The following table gathers 9 films with (11-20) faces that contain antimony, together with their mean nearest-neighbour distance and surface energy as calculated at the PBE level in the unnamed code.

```json
[
  {"crystal": "AlGa2In2Sb5(11-20)", "crystal structure": "R3m", "film": "4.5 Å", "mean nearest-neighbour distance (Å)": 2.700, "surface energy (J/m²)": 0.3},
  {"crystal": "AlIn4Sb3N2(11-20)", "crystal structure": "R3m", "film": "4.1 Å", "mean nearest-neighbour distance (Å)": 2.343, "surface energy (J/m²)": 0.1},
  {"crystal": "In4SbAs3(11-20)", "crystal structure": "P3m1", "film": "8.9 Å", "mean nearest-neighbour distance (Å)": 2.675, "surface energy (J/m²)": 0.3},
  {"crystal": "Na6BiSb(11-20)", "crystal structure": "P-6m2", "film": "13.6 Å", "mean nearest-neighbour distance (Å)": 3.116, "surface energy (J/m²)": 0.4},
  {"crystal": "Sb(11-20)", "crystal structure": "R-3m", "film": "10.9 Å", "mean nearest-neighbour distance (Å)": 2.848, "surface energy (J/m²)": 0.4},
  {"crystal": "Ga3SbAs2(11-20)", "crystal structure": "P3m1", "film": "8.4 Å", "mean nearest-neighbour distance (Å)": 2.506, "surface energy (J/m²)": 0.5},
  {"crystal": "AuGe2SbTe5(11-20)", "crystal structure": "P3m1", "film": "4.3 Å", "mean nearest-neighbour distance (Å)": 2.723, "surface energy (J/m²)": 0.1},
  {"crystal": "Ga2BiSb(11-20)", "crystal structure": "R3m", "film": "9.0 Å", "mean nearest-neighbour distance (Å)": 2.709, "surface energy (J/m²)": 0.4},
  {"crystal": "Ga3InSb2As2(11-20)", "crystal structure": "P3m1", "film": "6.4 Å", "mean nearest-neighbour distance (Å)": 2.559, "surface energy (J/m²)": 0.3}
]
```

The mean nearest-neighbour distance ranges from 2.343 Å for AlIn4Sb3N2(11-20) up to 3.116 Å for Na6BiSb(11-20). If you compare the surface energy with the mean nearest-neighbour distance, you will not find a consistent pattern in this table.